Calculated change in volume per atom, substitution energy and maximum gap near the Fermi level of silicon-doped crystals

This brief covers 8 silicon-doped crystals. Their change in volume per atom, substitution energy and maximum gap near the Fermi level, as listed in the table, were calculated with r2SCAN+D3(BJ) in the unnamed code.

\begin{tabular}{lrrrrr}
\hline
crystal & crystal structure & defect & change in volume (\%) & substitution energy (eV) & max. gap near the Fermi level (eV) \\
\hline
LiTaO3 & R3c & Si-doped, cell of 40 atoms & 4.0 & 9.66 & 2.6 \\
Al5As2P3 & I-4m2 & Si-doped, cell of 50 atoms & -0.6 & 2.00 & 1.8 \\
GeS2 & P4\_2/nmc & Si-doped, cell of 24 atoms & -0.7 & -0.97 & 1.6 \\
AlGa3P4 & P-4m2 & Si-doped, cell of 32 atoms & 0.5 & 2.06 & 1.5 \\
TiPBr & P3m1 & Si-doped, cell of 27 atoms & -0.4 & 2.61 & 0.8 \\
GaB5As6 & Cm & Si-doped, cell of 36 atoms & -0.7 & 0.34 & 0.5 \\
Sb2TeSe2 & R3m & Si-doped, cell of 35 atoms & -1.2 & 2.20 & 0.5 \\
Bi2Te2S & R-3m & Si-doped, cell of 35 atoms & -1.0 & 1.50 & 0.2 \\
\hline
\end{tabular}

Of all entries, the change in volume per atom is largest for Si-doped LiTaO3, at 4.0 %, and smallest for Si-doped Sb2TeSe2, at -1.2 %. Maximum gap near the Fermi level and change in volume per atom broadly go together in this set, with a larger maximum gap near the Fermi level usually matched by a larger change in volume per atom. Si-doped Al5As2P3 and Si-doped AlGa3P4 run against this tendency. The maximum gap near the Fermi level of Si-doped Al5As2P3 is larger (1.8 eV against 1.5 eV), yet its change in volume per atom is smaller (-0.6 % against 0.5 %). The defects considered are neutral. Their energies are given for exchange of atoms with the pure elements.